This table holds the longitudinal speed of sound, maximum zone-centre phonon frequency without LO shift and Debye temperature for 8 crystals of space group Cmmm. None of it is measured: the numbers were computed with PET-OMat-S, using UPET 0.3.1.

| crystal | longitudinal speed of sound (km/s) | max. phonon at Γ, no LO shift (cm⁻¹) | elastic Debye temperature (K) |
|---|---|---|---|
| Cs2Pb2BrCl5 | 2.8 | 226.5 | 135.2 |
| MnCr2Ni2Pt3 | 4.6 | 241.1 | 370.6 |
| Al3Ni2Ru | 6.5 | 381.7 | 498.9 |
| Mn2Co2N | 6.0 | 558.6 | 514.1 |
| SrCo2O3 | 5.5 | 608.4 | 462.9 |
| W2TeS6O3 | 5.5 | 616.5 | 367.0 |
| TiTa2NbO8 | 6.6 | 641.6 | 504.8 |
| NbRuO4 | 7.2 | 644.4 | 525.6 |

The maximum zone-centre phonon frequency without LO shift and the longitudinal speed of sound mostly rise together here, with a few crystals out of step. For W2TeS6O3 and Al3Ni2Ru the rule breaks down. The maximum zone-centre phonon frequency without LO shift is 616.5 cm⁻¹ for W2TeS6O3 and 381.7 cm⁻¹ for Al3Ni2Ru, while the longitudinal speed of sound is 5.5 km/s for W2TeS6O3 and 6.5 km/s for Al3Ni2Ru, so the longitudinal speed of sound of W2TeS6O3 is lower. No crystal in the table has a maximum zone-centre phonon frequency without LO shift above that of NbRuO4 (644.4 cm⁻¹) or below that of Cs2Pb2BrCl5 (226.5 cm⁻¹).